This table gives the density, volume per atom and minimum direct gap of 10 crystals that contain oxygen. The values are results of calculations with r2SCAN in VASP. The mean atomic mass depends only on the formula. It is therefore not an outcome of the calculations.

```
crystal      structure  density (g/cm³)  volume per atom (Å³)  minimum direct gap (eV)  mean atomic mass (u)
Ta3SbN4O4           Cm             8.00                 13.58                    2.840                    65
PbSb2O6          P-31m             6.86                 14.71                    2.925                    61
NaTi2BiO6       P4/mmm             6.06                 11.61                    2.754                    42
Ba2ScGaO4F2     I4/mmm             5.97                 13.67                    4.074                    49
Mg2ZnCdO4         P4mm             5.69                 10.59                    2.735                    36
HfZn4SiO8          I-4             5.69                 12.43                    3.098                    43
ZrTi2O6          P-3m1             5.31                  9.84                    2.146                    31
KInO2             R-3m             4.55                 16.94                    1.361                    46
GaSiO3           P-31m             4.22                 11.47                    4.530                    29
Ca3ZnO4           R-3m             4.07                 12.73                    3.927                    31
```

Crystals with a higher mean atomic mass tend to have a higher density as well. The rule is not strict. Compare KInO2 and Mg2ZnCdO4. The mean atomic mass of KInO2 is higher, at 46 u against 36 u. Yet its density is lower: 4.55 g/cm³ against 5.69 g/cm³.

For KInO2, the volume per atom is 16.94 Å³. For Mg2ZnCdO4, it is 10.59 Å³. This difference outweighs the heavier atoms of KInO2. As a result, KInO2 is the less dense crystal. The density spans a range from 4.07 g/cm³ for Ca3ZnO4 to 8.00 g/cm³ for Ta3SbN4O4.